Listed: change in volume per atom, density of states near the Fermi level and distance to the site's neighbours of 13 point defects in crystals that contain antimony. All values were calculated with r2SCAN in VASP.

\begin{tabular}{lrrrrr}
\hline
crystal & crystal structure & defect & change in volume (\%) & DOS within 0.4 eV of the Fermi level (states/eV per atom) & mean distance to neighbours (Å) \\
\hline
Sc6FeSb2 & P-62m & Sn-doped, cell of 27 atoms & 0.17 & 0.876 & 3.0382 \\
HfNi2Sb & P6\_3/mmc & 12.5\% Nb & -0.57 & 0.547 & 2.9055 \\
TiSb2 & I4/mcm & Mo-doped, cell of 24 atoms & -0.51 & 0.476 & 2.9016 \\
ZrTiAl2Sb2 & F222 & 8.33\% As & -1.13 & 0.422 & 3.1191 \\
NiCuSb2 & P-3m1 & 16.7\% Al & 2.82 & 0.394 & 2.7252 \\
SrCu2Sb2 & P4/nmm & 25\% Cd & 0.11 & 0.391 & 2.6734 \\
KNi2Sb2P2 & Immm & 12.5\% Al & 2.05 & 0.360 & 2.3674 \\
WMoSb2P2 & Cm & 8.33\% Te & 0.21 & 0.242 & 2.7243 \\
In4Sb2AsP & Cm & 25\% Si, +3\% biaxial strain in the (001) plane & -3.06 & 0.170 & 2.6165 \\
AlBSb2 & R3m & Si-doped, cell of 28 atoms & 3.05 & 0.159 & 2.6925 \\
Ga2InBi2Sb & P3m1 & Si-doped, cell of 24 atoms & 0.58 & 0.136 & 2.7538 \\
Ga2SbAs & R3m & Ge-doped, cell of 28 atoms & -0.39 & 0.126 & 2.4553 \\
Al2GaIn3Sb3As3 & Cm & 11.1\% Ge & -0.58 & 0.108 & 2.6003 \\
\hline
\end{tabular}

The distance to the site's neighbours of ZrTiAl2Sb2 with 8.33% As, 3.1191 Å, is the largest distance to the site's neighbours in the table. At the other end stands KNi2Sb2P2 with 12.5% Al with 2.3674 Å. A larger distance to the site's neighbours tends to go with a higher density of states near the Fermi level, though not in every case. Against the tendency, the density of states near the Fermi level of Si-doped Ga2InBi2Sb is lower than that of SrCu2Sb2 with 25% Cd (0.136 states/eV per atom against 0.391 states/eV per atom), although Si-doped Ga2InBi2Sb has the larger distance to the site's neighbours (2.7538 Å against 2.6734 Å). Split by whether they contain arsenic, the crystals give mean distances to the site's neighbours of 2.5574 Å (3 crystals) and 2.7901 Å (the rest).